We calculated the band gap and mean nearest-neighbour distance of 7 crystals that contain silicon with PBEsol+SOC, using VASP, and collected the results in the table below.

```
crystal      structure  band gap (eV)  mean nearest-neighbour distance (Å)
SiO2             Fd-3m          5.473                                1.610
SiGe       zinc blende          0.411                                2.408
SiC              P-6m2          0.370                                1.758
SiGe             P-6m2          0.185                                2.383
Si4Ge3Sn3         Imm2          0.000                                2.486
YIr2Si2         I4/mmm          0.000                                2.533
SiSn             P-6m2          0.000                                2.483
```

Crystals with a larger mean nearest-neighbour distance mostly showed a smaller band gap. The tendency did not hold for SiGe (zinc blende) compared with SiC: with a larger mean nearest-neighbour distance (2.408 Å against 1.758 Å), SiGe (zinc blende) had a larger band gap, 0.411 eV against 0.370 eV.